For 13 point defects in crystals that contain thorium we list here the defect formation energy, outward shift of the neighbours and maximum shift of a host atom, which were obtained from calculations with PET-OMat-S, carried out in UPET 0.3.1.

| crystal | crystal structure | defect | defect formation energy (eV) | mean outward shift of neighbours (Å) | max. shift of a host atom (Å) |
|---|---|---|---|---|---|
| ThCl4 | I4_1/amd | Th vacancy, cell of 29 atoms | -0.04 | 0.284 | 0.598 |
| ThRu3B2 | P6/mmm | Ru-on-B antisite, cell of 36 atoms | 3.65 | 0.176 | 0.489 |
| Th3Au4 | R-3 | Au vacancy (site 3 of 3), cell of 27 atoms | 1.86 | -0.050 | 0.374 |
| Th2Cu | I4/mcm | Cu-on-Th antisite, cell of 24 atoms | 1.26 | -0.064 | 0.314 |
| ThAl3 | P6_3/mmc | Th-on-Al antisite, cell of 24 atoms | 1.38 | 0.071 | 0.270 |
| Th3HfPd12 | P-3m1 | Th vacancy (site 1 of 2), cell of 31 atoms | 4.47 | -0.072 | 0.260 |
| ThLuAl6 | P-6m2 | Lu-on-Al antisite (12-fold site), cell of 24 atoms | 0.90 | 0.033 | 0.239 |
| Th3LaZn2 | Fmm2 | La vacancy, cell of 23 atoms | 2.16 | -0.027 | 0.183 |
| ThRu2 | I4_1/amd | Ru vacancy, +1% biaxial strain in the (001) plane, cell of 23 atoms | 1.03 | -0.036 | 0.140 |
| ThGeSe | I4/mmm | Se vacancy, cell of 29 atoms | 4.06 | 0.069 | 0.091 |
| ThSbTe | P4/nmm | Th vacancy, cell of 23 atoms | 1.90 | 0.001 | 0.080 |
| ThAl2Au2 | P4/nmm | Th vacancy, cell of 29 atoms | 3.54 | 0.004 | 0.058 |
| Th2Ni17 | P6_3/mmc | Th vacancy (20-fold site), cell of 37 atoms | 5.79 | -0.021 | 0.043 |

The outward shifts of the neighbours range from -0.072 Å for the Th vacancy in Th3HfPd12 up to 0.284 Å for the Th vacancy in ThCl4. No clear connection between the maximum shift of a host atom and the outward shift of the neighbours can be made out in this table.

The defects considered here are neutral, and their energies refer to atoms exchanged with the pure elements.